We report the substitution energy and density of states near the Fermi level of 10 selenium-doped crystals, calculated at the PBE level with VASP.

```
crystal     crystal structure                                                             defect  substitution energy (eV)  DOS within 0.4 eV of the Fermi level (states/eV per atom)
TeS3                    Im-3m                                         Se-doped, cell of 32 atoms                      -0.1                                                       0.57
AlIn4Sb3N2                R3m                                         Se-doped, cell of 30 atoms                      -1.3                                                       0.22
Li2Fe2AsP                P4mm                                         Se-doped, cell of 24 atoms                       0.4                                                       0.54
CrSb2                    Pnnm                                         Se-doped, cell of 24 atoms                      -0.7                                                       0.44
InTe                rock salt                                         Se-doped, cell of 32 atoms                      -0.2                                                       0.46
La6In2CO               P4/mmm                                         Se-doped, cell of 40 atoms                       3.3                                                       0.67
Sc2PBr3                P4/mmm                                         Se-doped, cell of 24 atoms                      -1.8                                                       0.28
GaInP2                   C2/m                                         Se-doped, cell of 36 atoms                      -1.0                                                       0.43
Fe2TeO6              P4_2/mnm                                         Se-doped, cell of 36 atoms                       1.9                                                       0.49
Na2Re2AsP                P4mm  Se-doped, +3% biaxial strain in the (001) plane, cell of 24 atoms                       0.7                                                       0.51
```

- The density of states near the Fermi level ranges from 0.22 states/eV per atom for Se-doped AlIn4Sb3N2 to 0.67 states/eV per atom for Se-doped La6In2CO.
- The substitution energy and the density of states near the Fermi level broadly rise together: where the substitution energy is higher, the density of states near the Fermi level is mostly higher.
- The trend does not hold for Se-doped Fe2TeO6 and Se-doped TeS3. Although Se-doped Fe2TeO6 has the higher substitution energy (1.9 eV versus -0.1 eV), its density of states near the Fermi level of 0.49 states/eV per atom is lower than the 0.57 states/eV per atom of Se-doped TeS3.

Energies are given for neutral defects, where atoms are exchanged with the pure elements.